We calculate the electron affinity, ionisation energy and band gap of 12 films that contain selenium. We use PBEsol and run the calculations in the unnamed plane-wave code. The table below shows the results.

```
crystal             crystal structure                    film  electron affinity (eV)  ionisation energy (eV)  band gap (eV)
Sn3TeSe3S2(110)                     –  8 Å, Te at the surface                    5.00                   5.386          0.387
ZnHgSe2(100)                   Pna2_1                   7.2 Å                    4.46                   5.514          1.057
Cu2GeSe2S(100)                 Cmc2_1                  17.3 Å                    4.46                   4.761          0.304
In2CuAgTe2Se2(100)                 C2                  15.2 Å                    4.26                   4.949          0.691
GaCuSe2(110)                    I-42d                  13.8 Å                    4.25                   5.072          0.824
BeCdHgSe3(11-20)                 P3m1                   6.1 Å                    4.23                   5.716          1.491
Mg2Zn2HgSe5(100)                I-4m2                   6.2 Å                    3.98                   5.388          1.411
CdHgTeSe(11-20)                   R3m                   4.5 Å                    3.86                   5.340          1.477
Cd4Se3S(010)                       Cm                   4.3 Å                    3.75                   5.953          2.206
LiGdSe2(11-20)                   R-3m                   4.1 Å                    3.73                   5.425          1.697
NaLiAl2Se4(010)                C222_1                   9.6 Å                    3.47                   4.604          1.129
KNaSe(110)               half-Heusler                  10.3 Å                    1.94                   3.852          1.912
```

The electron affinity of Sn3TeSe3S2(110) is 5.00 eV. This is the largest value here. The smallest value belongs to KNaSe(110), at 1.94 eV. As a rule, a larger electron affinity comes with a smaller band gap. The rule is a tendency, not a law. An exception is BeCdHgSe3(11-20) against NaLiAl2Se4(010). Its electron affinity is larger (4.23 eV against 3.47 eV), yet its band gap is larger (1.491 eV against 1.129 eV). The electron affinity of In2CuAgTe2Se2(100) is 4.26 eV. The electron affinity of BeCdHgSe3(11-20) is 4.23 eV, nearly the same. Yet the band gap is 0.691 eV for In2CuAgTe2Se2(100) and 1.491 eV for BeCdHgSe3(11-20).